## Point defects in crystals that contain indium compared by maximum gap near the Fermi level and maximum atomic spin moment

Values for maximum gap near the Fermi level and maximum atomic spin moment of 7 point defects in crystals that contain indium come from PBEsol+D3 calculations run in SIESTA. The crystal structures used here were relaxed with r2SCAN first.

| crystal | crystal structure | defect | max. gap near the Fermi level (eV) | max. spin moment of an atom (μB) |
|---|---|---|---|---|
| Al2Ga3InN6 | Cm | Ga vacancy (site 3 of 3), cell of 35 atoms | 1.4 | 0.56 |
| AlIn2As2P | Imm2 | In vacancy, cell of 29 atoms | 0.6 | 0.33 |
| Mg2InPN4 | Pmn2_1 | Hg-doped, cell of 64 atoms | 1.6 | 0.31 |
| Mg2InSbN4 | Pmn2_1 | Au-doped, cell of 32 atoms | 0.3 | 0.28 |
| GaInSe2 | – | Pb-doped, sheet, cell of 32 atoms | 0.8 | 0.26 |
| InF3 | R-3c | Zn-doped, cell of 32 atoms | 3.7 | 0.19 |
| In2O3 | R-3c | 25% Cd | 0.9 | 0.18 |

The maximum atomic spin moment ranges from 0.18 μB for In2O3 with 25% Cd to 0.56 μB for the Ga vacancy in Al2Ga3InN6. Sorting by the maximum atomic spin moment does not sort the maximum gap near the Fermi level in any clear way. The maximum atomic spin moment averages 0.38 μB over the 3 crystals that contain nitrogen and 0.24 μB over the rest.